Below are 11 point defects in crystals that contain tellurium. Their density of states near the Fermi level and change in volume per atom were calculated with r2SCAN+D3(BJ). The program was the unnamed code.

| crystal | crystal structure | defect | DOS within 0.4 eV of the Fermi level (states/eV per atom) | change in volume (%) |
|---|---|---|---|---|
| TiTe2 | CdI2 type | Sc-doped, cell of 27 atoms | 0.4 | 1.3 |
| SiTe2 | CdI2 type | 4.17% Al | 0.4 | 0.0 |
| ZrMo3Te8 | Pm | P-doped, cell of 24 atoms | 0.5 | -0.2 |
| ZrHfTe2Se2 | P3m1 | 25% Bi | 0.2 | -0.6 |
| NbWTe2Se2 | P-6m2 | 12.5% Sb | 0.4 | -1.1 |
| TaW3Te2S6 | P3m1 | As-doped, cell of 36 atoms | 0.2 | -1.3 |
| NbTe2 | CdI2 type | 12.5% Bi | 0.6 | -1.5 |
| PtTe2 | CdI2 type | As-doped, cell of 27 atoms | 0.3 | -1.5 |
| Zr2HfTe2Se2S2 | C2 | Ti-doped, cell of 27 atoms | 0.1 | -1.5 |
| Hf3Te2 | I4/mmm | 16.7% Ti | 0.6 | -2.1 |
| Sb8Te3 | R-3m | 12.5% Nb | 0.5 | -8.4 |

The change in volume per atom does not tell us much about the density of states near the Fermi level here. The largest change in volume per atom in the table belongs to Sc-doped TiTe2, at 1.3 %. The smallest belongs to Sb8Te3 with 12.5% Nb, at -8.4 %.